This table holds calculated shear modulus, bulk modulus and mean nearest-neighbour distance of 10 crystals that contain gold. Method: PET-MAD-S 1.6, program: UPET 0.3.1.

```json
[
  {"crystal": "In2Ag7Au5Sn2", "structure": "I-42m", "shear modulus (GPa)": 14, "bulk modulus (GPa)": 83.8, "mean nearest-neighbour distance (Å)": 2.947},
  {"crystal": "Na2Au3", "structure": "Immm", "shear modulus (GPa)": 17, "bulk modulus (GPa)": 45.7, "mean nearest-neighbour distance (Å)": 2.830},
  {"crystal": "Au4Pb2SbAsP2", "structure": "Cm", "shear modulus (GPa)": 18, "bulk modulus (GPa)": 61.2, "mean nearest-neighbour distance (Å)": 2.481},
  {"crystal": "AgAu", "structure": "P4/mmm", "shear modulus (GPa)": 28, "bulk modulus (GPa)": 104.4, "mean nearest-neighbour distance (Å)": 2.919},
  {"crystal": "AuPt3Sn2Bi2", "structure": "P3m1", "shear modulus (GPa)": 29, "bulk modulus (GPa)": 95.6, "mean nearest-neighbour distance (Å)": 2.758},
  {"crystal": "InCu2Au", "structure": "P4/mmm", "shear modulus (GPa)": 31, "bulk modulus (GPa)": 111.7, "mean nearest-neighbour distance (Å)": 2.758},
  {"crystal": "ZrHf3In6Au6", "structure": "I-42m", "shear modulus (GPa)": 33, "bulk modulus (GPa)": 106.1, "mean nearest-neighbour distance (Å)": 2.991},
  {"crystal": "Li2AuGe", "structure": "F-43m", "shear modulus (GPa)": 37, "bulk modulus (GPa)": 68.7, "mean nearest-neighbour distance (Å)": 2.674},
  {"crystal": "Al3Ga3Au2Ir2", "structure": "Pm", "shear modulus (GPa)": 55, "bulk modulus (GPa)": 133.6, "mean nearest-neighbour distance (Å)": 2.517},
  {"crystal": "AlAuPt10As2", "structure": "Pmmm", "shear modulus (GPa)": 56, "bulk modulus (GPa)": 189.1, "mean nearest-neighbour distance (Å)": 2.580}
]
```

A higher shear modulus is mostly found in crystals whose bulk modulus is higher. AgAu does not fit this trend. Its bulk modulus is higher than that of Li2AuGe (104.4 GPa against 68.7 GPa), yet its shear modulus is lower (28 GPa against 37 GPa). Shear modulus ranges from 14 GPa for In2Ag7Au5Sn2 to 56 GPa for AlAuPt10As2. These results say nothing about whether every listed crystal can be made, and some have never existed outside of paper.